For 12 films with (110) faces that contain ruthenium, mean nearest-neighbour distance and surface energy were calculated with SevenNet-0 using SevenNet 0.13.0 and are tabulated below.

```
crystal        crystal structure    film  mean nearest-neighbour distance (Å)  surface energy (J/m²)
Fe2RuPb(110)             Heusler   4.3 Å                                2.545                  0.509
CoRuSi2(110)              P4/mmm   8.1 Å                                2.376                  0.770
TiNbRu2(110)             Heusler   4.4 Å                                2.535                  1.151
YVRu2(110)                P4/mmm   4.4 Å                                2.538                  1.198
TiRu(110)              CsCl type  10.9 Å                                2.579                  1.662
Al2NiRu(110)              P4/mmm   8.4 Å                                2.466                  1.675
CoNiPtRu(110)               P4mm   3.7 Å                                2.430                  1.907
Al2RhRu(110)              P4/mmm   4.2 Å                                2.486                  2.021
Al2CoRu(110)             Heusler   8.3 Å                                2.464                  2.227
Al4Co3Ru(110)             P4/mmm   6.1 Å                                2.444                  2.239
Ta5RuW4(110)              P4/mmm   9.0 Å                                2.669                  2.687
Ru(110)                      fcc   8.1 Å                                2.527                  3.110
```

At 2.669 Å, the mean nearest-neighbour distance of Ta5RuW4(110) is the largest mean nearest-neighbour distance in the table. At 2.376 Å, that of CoRuSi2(110) is the smallest mean nearest-neighbour distance. Across the table, mean nearest-neighbour distance and surface energy vary without a clear relation.